Comparing elastic constant C12, lattice parameter a and maximum atomic spin moment across crystals of space group P312

Each row of the table is one of 7 crystals of space group P312. The columns hold elastic constant C12, lattice parameter a and maximum atomic spin moment, and these were computed in the unnamed code with PBEsol.

```
crystal   C12 (GPa)  a (Å)  max. spin moment of an atom (μB)
SrMnSO6      118.48  4.756                             2.446
TiAl10W       81.80  4.902                             0.305
SrMnSeO6     108.95  4.903                             2.429
SrMnWO6      106.88  5.059                             2.517
SrMnTeO6     104.40  5.078                             2.491
KMnAgCl6      22.93  6.594                             2.749
KNaMnCl6      14.54  6.699                             2.766
```

The elastic constant C12 is highest for SrMnSO6 (118.48 GPa) and lowest for KNaMnCl6 (14.54 GPa). Sorting the rows by lattice parameter a reveals a pattern. Crystals whose lattice parameter a is larger tend to have an elastic constant C12 that is lower, though not in every case. SrMnWO6 and TiAl10W go against this tendency. SrMnWO6 has the larger lattice parameter a of the two (5.059 Å and 4.902 Å), but its elastic constant C12 of 106.88 GPa is higher than that of TiAl10W, which is 81.80 GPa. The series SrMnSO6 118.48 GPa, SrMnSeO6 108.95 GPa, SrMnTeO6 104.40 GPa follows one element down its group. Step by step, the elastic constant C12 falls.